Table of density and volume per atom for crystals of space group F-43m

This table gives the density and volume per atom of 10 crystals of space group F-43m. The values come from PET-OMAD-S calculations run in UPET. No calculation was needed for the mean atomic mass. The formula determines it.

| crystal | density (g/cm³) | mean atomic mass (u) | volume per atom (Å³) |
|---|---|---|---|
| Li2TlAu | 9.894 | 103.81 | 17.42 |
| LiZnAuSn | 9.433 | 97.00 | 17.07 |
| Li2InAu | 8.119 | 81.42 | 16.65 |
| BaZrSnPbO6 | 7.685 | 65.05 | 14.06 |
| Li2AgSb | 5.755 | 60.88 | 17.56 |
| Be5Pd | 4.767 | 25.25 | 8.79 |
| CsLiCrO4 | 3.192 | 36.55 | 19.01 |
| MgSc4ZnS8 | 3.026 | 37.57 | 20.62 |
| LiMg2Ge | 2.884 | 32.05 | 18.45 |
| TiGeO4 | 2.261 | 30.75 | 22.58 |

- Among these crystals, the volume per atom is largest for TiGeO4 (22.58 Å³). It is smallest for Be5Pd (8.79 Å³).
- The volume per atom and the density tend to move in opposite directions. Where the volume per atom is larger, the density is mostly lower.
- Against the trend, the density of Li2TlAu is higher than that of Be5Pd, at 9.894 g/cm³ against 4.767 g/cm³. This holds although the volume per atom of Li2TlAu is larger, at 17.42 Å³ against 8.79 Å³.
- A larger volume per atom would lower the density of Li2TlAu. Heavier atoms raise it again. The mean atomic mass is 103.81 u for Li2TlAu and 25.25 u for Be5Pd. The mass wins, and Li2TlAu is the denser of the two.
- Li2TlAu and Li2AgSb agree closely in volume per atom, with 17.42 Å³ and 17.56 Å³. They differ clearly in density, with 9.894 g/cm³ and 5.755 g/cm³.

These calculations do not tell whether each crystal can be made. A few of them have only been described on paper.